The following 15 crystals of two elements are shown with Drude plasma energy, Fermi velocity and product of resistivity and mean free path. The calculations used PBE and were run in SIESTA. The mean atomic mass is not a calculated result. It follows from the formula.

| crystal | Drude plasma energy (eV) | mean atomic mass (u) | mean Fermi velocity (×10⁵ m/s) | resistivity × mean free path (×10⁻¹⁶ Ω m²) |
|---|---|---|---|---|
| RhRu (R-3m) | 9.1 | 102 | 5.916 | 4.1 |
| RuMo (R-3m) | 8.5 | 99 | 5.520 | 4.8 |
| NbIr (P4/mmm) | 7.7 | 143 | 6.057 | 5.9 |
| AlIn (P4/mmm) | 11.6 | 71 | 14.681 | 6.0 |
| AuW (CsCl type) | 5.9 | 190 | 3.680 | 6.2 |
| FeN (zinc blende) | 5.4 | 35 | 3.623 | 7.2 |
| CuPt (R-3m) | 6.9 | 129 | 7.481 | 8.2 |
| AlAg (I4_1/amd) | 8.2 | 67 | 10.427 | 8.3 |
| LiAg (WC type) | 7.4 | 57 | 10.115 | 9.8 |
| LiAg (I4_1/amd) | 6.8 | 57 | 8.886 | 10.7 |
| TiH2 (fluorite) | 2.9 | 17 | 1.901 | 10.8 |
| YAu (CsCl type) | 5.3 | 143 | 6.178 | 12.3 |
| SrCd (CsCl type) | 5.0 | 100 | 5.907 | 14.8 |
| Ba2N (R-3m) | 2.2 | 96 | 3.000 | 32.0 |
| CaGe2 (R-3m) | 2.0 | 62 | 4.639 | 65.1 |

Crystals with a higher Drude plasma energy mostly have a smaller product of resistivity and mean free path. Not every pair fits. For AlAg the Drude plasma energy is 8.2 eV, for AuW it is 5.9 eV, so AlAg has the higher Drude plasma energy. Its product of resistivity and mean free path, 8.3 ×10⁻¹⁶ Ω m², is still larger than that of AuW, 6.2 ×10⁻¹⁶ Ω m². At 11.6 eV, the Drude plasma energy of AlIn is the highest here. The Drude plasma energy of CaGe2, 2.0 eV, is the lowest.